# The longitudinal speed of sound, minimum optical phonon frequency and Debye temperature of crystals of three elements

The table below lists the longitudinal speed of sound, minimum optical phonon frequency and Debye temperature of 13 crystals of three elements, all calculated with SevenNet-0 in SevenNet 0.13.0.

| crystal | structure | longitudinal speed of sound (km/s) | min. optical phonon at Γ (cm⁻¹) | elastic Debye temperature (K) |
|---|---|---|---|---|
| V6CN2 | P312 | 7.43 | 108.4 | 532 |
| Mg4CdO5 | Immm | 7.30 | 81.6 | 600 |
| ZrVSi4 | P2/c | 6.61 | 74.1 | 409 |
| Al2RuMo5 | P-4m2 | 6.30 | 114.4 | 401 |
| Zr2Hf3N5 | C2/m | 6.04 | 92.8 | 436 |
| TaNbP2 | Pmm2 | 5.75 | 63.4 | 377 |
| Co8Si3Ge5 | R3 | 5.53 | 95.8 | 401 |
| Al3Ga2As5 | R3m | 5.03 | 46.8 | 315 |
| Fe2NiCu2 | Immm | 5.00 | 76.8 | 339 |
| Ge2SeS | R-3m | 4.53 | -134.3 | 305 |
| TaCo2Ir | P4/mmm | 4.46 | 49.1 | 282 |
| ThAlRh | P-62m | 3.85 | 51.3 | 163 |
| Ni2AuSn3 | P6_3/mmc | 3.62 | 36.2 | 194 |

Crystals with a higher Debye temperature tend to have a higher minimum optical phonon frequency as well, though the rule is not without exceptions. Exceptions exist, and Mg4CdO5 and Al2RuMo5 provide one. Although Mg4CdO5 has the higher Debye temperature of the two, 600 K against 401 K, its minimum optical phonon frequency of 81.6 cm⁻¹ is lower than that of Al2RuMo5, 114.4 cm⁻¹. Of all the crystals in the table, Al2RuMo5 has the highest minimum optical phonon frequency, 114.4 cm⁻¹, and Ge2SeS the lowest, -134.3 cm⁻¹. By convention, imaginary phonon frequencies are listed in the table as negative numbers. A structure with such a frequency is not stable in this form.